Calculations with PET-OMat-S in UPET gave the elastic constant C13, transverse speed of sound and Young's modulus of 14 crystals of space group I4/m, which are listed in the table.

| crystal | C13 (GPa) | transverse speed of sound (km/s) | Young's modulus (GPa) |
|---|---|---|---|
| Ti4NbN5 | 145.10 | 5.047 | 383.5 |
| HfTi4N5 | 141.84 | 4.493 | 369.9 |
| Zr4HfN5 | 115.35 | 3.923 | 331.2 |
| CrNi4 | 164.60 | 3.435 | 267.4 |
| Ni4W | 189.76 | 2.748 | 237.9 |
| AlNi4 | 154.87 | 3.193 | 208.7 |
| Hf5S4 | 66.63 | 2.383 | 140.0 |
| Sc5As4Se | 29.55 | 3.288 | 130.0 |
| Y4ScAs5 | 24.41 | 2.985 | 118.0 |
| Ba2VBiO6 | 84.28 | 2.511 | 116.5 |
| Ag4TeSe5 | 41.76 | 1.674 | 53.5 |
| Ba2CuMoSe6 | 25.50 | 1.673 | 42.4 |
| B2Te5 | 12.30 | 1.761 | 41.9 |
| Tl2Te5 | 14.39 | 1.261 | 26.3 |

The Young's modulus mostly rose with the transverse speed of sound across the table. Against this, Sc5As4Se had a higher transverse speed of sound than Ni4W (3.288 km/s and 2.748 km/s), while its Young's modulus was lower (130.0 GPa and 237.9 GPa).

The 3 crystals that contain nitrogen had a mean Young's modulus of 361.5 GPa. The others had a mean of 125.7 GPa. The highest Young's modulus in the table belonged to Ti4NbN5 (383.5 GPa), the lowest to Tl2Te5 (26.3 GPa).